**Results for crystals that contain antimony: density and band gap**

The table lists the density and band gap of 9 crystals that contain antimony, calculated with r2SCAN in VASP 6.6.1. Unlike the other columns, the mean atomic mass is fixed by the formula alone.

```
crystal       structure  density (g/cm³)  band gap (eV)  mean atomic mass (u)
AlGa4Sb5             Cm            5.243          0.503                    91
Nb8Ni2SiSb         P422            8.328          0.000                    84
Al5InSb6             Pm            4.461          1.342                    82
Ga3SbAs2           Imm2            5.395          0.482                    80
AlIn2SbN2         I-4m2            6.111          0.000                    68
Al2Ga2SbAs2P         C2            4.358          1.066                    62
Al3In3Sb2N4        P3m1            5.514          0.000                    60
MgSb2C2           P-3m1            5.362          0.312                    58
NaSbS2             C2/m            3.729          0.556                    52
```

As a tendency, crystals whose density is higher have a smaller band gap. A counterexample is Al5InSb6, whose density of 4.461 g/cm³ is higher than the 3.729 g/cm³ of NaSbS2, while its band gap, 1.342 eV, is larger than the 0.556 eV found for NaSbS2.